## Calculated distance to the site's neighbours and change in volume per atom of point defects in crystals that contain ruthenium

Using SevenNet with SevenNet-l3i5, I calculated the distance to the site's neighbours and change in volume per atom of 9 point defects in crystals that contain ruthenium, and these are the values.

\begin{tabular}{lrrrr}
\hline
crystal & crystal structure & defect & mean distance to neighbours (Å) & change in volume (\%) \\
\hline
NbRu3 & P4/mmm & 4.17\% Cu, −1.6\% biaxial strain in the (001) plane & 2.71 & -0.635 \\
LaAl2Ru2B & P4/mmm & Cu-doped, cell of 24 atoms & 2.12 & -0.156 \\
RuSi & P2\_13 & Rh-doped, cell of 32 atoms & 2.74 & 0.116 \\
FeNi4Ru3 & R-3m & 6.25\% Co & 2.57 & 0.120 \\
TiRu & CsCl type & Nb-doped, cell of 32 atoms & 2.69 & 0.695 \\
LaRu2 & cubic Laves & Pt-doped, cell of 24 atoms & 2.86 & 0.807 \\
Sr2RuSnO6 & I4/m & 16.7\% N & 2.01 & 1.486 \\
RhRu3 & P-6m2 & 16.7\% Au, −0.5\% biaxial strain in the (0001) plane & 2.83 & 3.880 \\
RuMoN2 & P6\_3/mmc & 25\% Sn & 2.68 & 5.948 \\
\hline
\end{tabular}

In this table I see no clear relation between the change in volume per atom and the distance to the site's neighbours.